## Computed density of states near the Fermi level, formation energy and mean nearest-neighbour distance across crystals that contain ruthenium

For 9 crystals that contain ruthenium, density of states near the Fermi level, formation energy and mean nearest-neighbour distance were calculated with VASP 6.6.1 at the PBE level, and the results are collected below. Only the mean atomic mass does not come from the calculations, since it follows directly from the formula.

<table>
<tr><th>crystal</th><th>DOS within 0.2 eV of the Fermi level (states/eV per atom)</th><th>formation energy (eV/atom)</th><th>mean nearest-neighbour distance (Å)</th><th>mean atomic mass (u)</th></tr>
<tr><td>CuRu2 (P4/mmm)</td><td>1.53</td><td>1.0706</td><td>2.495</td><td>89</td></tr>
<tr><td>NiRu2Mo (P-6m2)</td><td>1.42</td><td>0.1171</td><td>2.614</td><td>89</td></tr>
<tr><td>CoRu (R-3m)</td><td>1.38</td><td>0.1917</td><td>2.581</td><td>80</td></tr>
<tr><td>Nb2Ru3 (R-3m)</td><td>1.15</td><td>0.1028</td><td>2.751</td><td>98</td></tr>
<tr><td>PtRu2 (CdI2 type)</td><td>1.06</td><td>0.0223</td><td>2.637</td><td>132</td></tr>
<tr><td>NbRuN (P4/nmm)</td><td>0.77</td><td>0.1437</td><td>2.063</td><td>69</td></tr>
<tr><td>Be2PtRu (P4/mmm)</td><td>0.62</td><td>-0.4758</td><td>2.420</td><td>79</td></tr>
<tr><td>CaRu2PbO6 (I-42m)</td><td>0.57</td><td>-1.3748</td><td>2.102</td><td>55</td></tr>
<tr><td>IrRu3Si4 (Pm)</td><td>0.51</td><td>-0.6069</td><td>2.446</td><td>76</td></tr>
</table>

The highest density of states near the Fermi level in the table belongs to CuRu2, at 1.53 states/eV per atom, and the lowest to IrRu3Si4, at 0.51 states/eV per atom. Looking across the table, formation energy and density of states near the Fermi level tend to rise together, although the trend is not strict. The trend does not hold for NbRuN and Nb2Ru3. Although NbRuN has the higher formation energy (0.1437 eV/atom against 0.1028 eV/atom), its density of states near the Fermi level is lower: 0.77 states/eV per atom against 1.15 states/eV per atom.